The 6 crystals of space group P2/m that contain sulfur in the table below were treated with r2SCAN+D3(BJ) in VASP 6.6.1, and their calculated density and lattice parameter a are listed. Unlike the other columns, the mean atomic mass is obtained from the formula rather than from the calculations.

```
crystal    density (g/cm³)  mean atomic mass (u)  a (Å)
SiSeS                 3.88                    46  5.833
GeSeS                 4.77                    61  6.028
SnSeS                 5.16                    77  6.107
PtSnTe2S2             6.81                   106  6.145
ZrSnSe2S2             4.86                    72  6.545
Sb4Te4SeS             6.07                   111  7.228
```

The largest lattice parameter a in the table is that of Sb4Te4SeS (7.228 Å), and the smallest is that of SiSeS (5.833 Å). The mean atomic mass and the lattice parameter a broadly increase together across the table.

This tendency is not without exceptions. SnSeS has a higher mean atomic mass than ZrSnSe2S2 (77 u against 72 u), yet its lattice parameter a is smaller (6.107 Å against 6.545 Å). The lattice parameter a grows with each step down the group in the series SiSeS 5.833 Å, GeSeS 6.028 Å, SnSeS 6.107 Å, in which all other elements are kept the same.